### Selected point defects in crystals that contain platinum: calculated density of states near the Fermi level and change in volume per atom

The table lists the density of states near the Fermi level and change in volume per atom of 11 point defects in crystals that contain platinum, calculated with PBEsol in the unnamed code.

```json
[
  {"crystal": "NiPt3", "crystal structure": "Cu3Au type", "defect": "Ru-doped, cell of 32 atoms", "DOS within 0.4 eV of the Fermi level (states/eV per atom)": 1.44, "change in volume (%)": 0.58},
  {"crystal": "V3Pt", "crystal structure": "Pm-3n", "defect": "4.17% Hf", "DOS within 0.4 eV of the Fermi level (states/eV per atom)": 1.20, "change in volume (%)": 1.80},
  {"crystal": "SrGa2NiPt", "crystal structure": "P4/nmm", "defect": "Cu-doped, cell of 30 atoms", "DOS within 0.4 eV of the Fermi level (states/eV per atom)": 0.51, "change in volume (%)": 0.49},
  {"crystal": "CoPtO2", "crystal structure": "R-3m", "defect": "25% Ag", "DOS within 0.4 eV of the Fermi level (states/eV per atom)": 0.33, "change in volume (%)": 1.68},
  {"crystal": "Ni3PtSi2Ge2", "crystal structure": "Pm", "defect": "16.7% Cu", "DOS within 0.4 eV of the Fermi level (states/eV per atom)": 0.33, "change in volume (%)": 1.44},
  {"crystal": "PdPtSiGe", "crystal structure": "Pm", "defect": "Ir-doped, cell of 32 atoms", "DOS within 0.4 eV of the Fermi level (states/eV per atom)": 0.26, "change in volume (%)": -0.42},
  {"crystal": "Ga3Pt2", "crystal structure": "P-3m1", "defect": "11.1% Cd", "DOS within 0.4 eV of the Fermi level (states/eV per atom)": 0.26, "change in volume (%)": 2.12},
  {"crystal": "PtSi", "crystal structure": "Pnma", "defect": "12.5% Pd, −2% biaxial strain in the (001) plane", "DOS within 0.4 eV of the Fermi level (states/eV per atom)": 0.25, "change in volume (%)": -0.04},
  {"crystal": "AlPt", "crystal structure": "P2_13", "defect": "6.25% Mn", "DOS within 0.4 eV of the Fermi level (states/eV per atom)": 0.24, "change in volume (%)": 0.04},
  {"crystal": "AlCuPt2", "crystal structure": "P4/mmm", "defect": "Au-doped, cell of 32 atoms", "DOS within 0.4 eV of the Fermi level (states/eV per atom)": 0.21, "change in volume (%)": 1.50},
  {"crystal": "Pt2Ge", "crystal structure": "P31m", "defect": "Bi-doped, cell of 54 atoms", "DOS within 0.4 eV of the Fermi level (states/eV per atom)": 0.21, "change in volume (%)": 1.70}
]
```

No trend linking change in volume per atom to density of states near the Fermi level is evident in the data. For the 3 members that contain nickel, the mean density of states near the Fermi level is 0.76 states/eV per atom. For all other members it is 0.37 states/eV per atom.